# Crystals of four elements: minimum direct gaps

The table collects vdW-DF-cx results from SIESTA 5.4.2 for the minimum direct gaps of 8 crystals of four elements. The structures come from a prior relaxation with rev-vdW-DF2. We take the mean atomic mass from the formula, so it does not depend on the calculations.

```
crystal,mean atomic mass (u),minimum direct gap (eV)
VPb3PO8 (R3m),64.0,3.161
NbPb3PO8 (R3m),67.2,2.861
TaPb3PO8 (R3m),74.0,2.844
PtSnSe2S2 (Cm),89.3,1.018
WMo3Te6Se2 (Cm),116.3,0.970
GeSnSeS (Pm),75.6,0.848
WMoTe3S (Pmc2_1),115.8,0.836
SnBiSbSe4 (R3m),109.3,0.160
```

In most cases, the crystal with the larger minimum direct gap has the lower mean atomic mass. Compared with SnBiSbSe4, WMo3Te6Se2 has a larger minimum direct gap (0.970 eV against 0.160 eV) but a higher mean atomic mass (116.3 u against 109.3 u), contrary to the trend. Along VPb3PO8 3.161 eV, NbPb3PO8 2.861 eV, TaPb3PO8 2.844 eV, one element descends its group and the minimum direct gap falls with each step.